## Calculated band gap, ionisation energy and electron affinity of films that contain hafnium

For 6 films that contain hafnium, the band gap, ionisation energy and electron affinity were calculated with GPAW 26.7.0 at the LDA level and are given in the table. Structural relaxation had been carried out beforehand with PBE.

| crystal | crystal structure | film | band gap (eV) | ionisation energy (eV) | electron affinity (eV) |
|---|---|---|---|---|---|
| HfO2(100) | P4_2/nmc | 9.0 Å | 3.1 | 5.41 | 2.34 |
| HfGeO4(100) | I-4m2 | 7.7 Å | 2.5 | 7.02 | 4.52 |
| HfSiO4(110) | I4_1/amd | 4.7 Å | 3.7 | 8.14 | 4.42 |
| ZrHfO4(100) | Pmmn | 7.2 Å | 3.5 | 6.31 | 2.82 |
| HfSnO4(100) | Cmmm | 10.3 Å | 1.0 | 7.63 | 6.68 |
| HfTiO4(100) | I-4m2 | 7.8 Å | 2.9 | 7.21 | 4.31 |

Crystals with a larger electron affinity mostly also have a higher ionisation energy. The trend is broken by HfGeO4(100) and HfSiO4(110). With 4.52 eV, HfGeO4(100) has a larger electron affinity than HfSiO4(110) with 4.42 eV, but the ionisation energy of HfGeO4(100) (7.02 eV) is lower than that of HfSiO4(110) (8.14 eV). The ionisation energy is highest for HfSiO4(110) (8.14 eV) and lowest for HfO2(100) (5.41 eV).